# Computed Young's modulus and volume per atom of crystals that contain iodine

UPET was used to compute the Young's modulus and volume per atom of 9 crystals that contain iodine with PET-OMat-S. The table collects the results.

| crystal | structure | Young's modulus (GPa) | volume per atom (Å³) |
|---|---|---|---|
| Cd2CuAg3I8 | C2 | 15 | 38.779 |
| CsPbI3 | cubic perovskite | 17 | 52.310 |
| Ca3CdI2N2 | Cmm2 | 20 | 29.356 |
| KPtS6I | P-31c | 21 | 28.455 |
| KScI2N2 | P4/mbm | 27 | 31.471 |
| NaLaPI | P4/mmm | 59 | 30.441 |
| Ni8PI | P-4 | 59 | 12.544 |
| Pd2Sb2PI | P2_1 | 67 | 22.795 |
| Ti4P2IBr | P-6m2 | 141 | 18.107 |

The volume per atom ranges from 12.544 Å³ for Ni8PI up to 52.310 Å³ for CsPbI3. In most cases, the crystal with the higher Young's modulus has the smaller volume per atom. Not every crystal fits. KScI2N2 has a higher Young's modulus than Ca3CdI2N2, 27 GPa against 20 GPa. Yet its volume per atom is larger, 31.471 Å³ against 29.356 Å³. Likewise, compare NaLaPI with KPtS6I. The Young's modulus is 59 GPa for NaLaPI and 21 GPa for KPtS6I. The volume per atom is 30.441 Å³ for NaLaPI and 28.455 Å³ for KPtS6I. Here the crystal with the higher Young's modulus has the volume per atom that is larger.